# Table of electron affinity and ionisation energy for sheets that contain tellurium

The table lists 8 sheets that contain tellurium together with their electron affinity and ionisation energy, calculated with r2SCAN in GPAW 26.7.0. All calculations use structures relaxed beforehand with PBE+D3(BJ).

```
crystal             form  electron affinity (eV)  ionisation energy (eV)
GaInTeSe        2 layers                    3.73                     5.3
InTe        single layer                    3.76                     5.7
Sb2Te3          2 layers                    4.16                     4.7
Sb2Te2Se        3 layers                    4.30                     4.7
Bi2Te2S     single layer                    4.35                     5.6
CrSiTe3         2 layers                    4.35                     5.1
Bi2Te2Se    single layer                    4.37                     5.6
Cr2SiGeTe6      2 layers                    4.51                     5.1
```

Within this table, the electron affinity and the ionisation energy show no clear relation. Of all crystals listed, Cr2SiGeTe6 has the largest electron affinity (4.51 eV) and GaInTeSe the smallest (3.73 eV).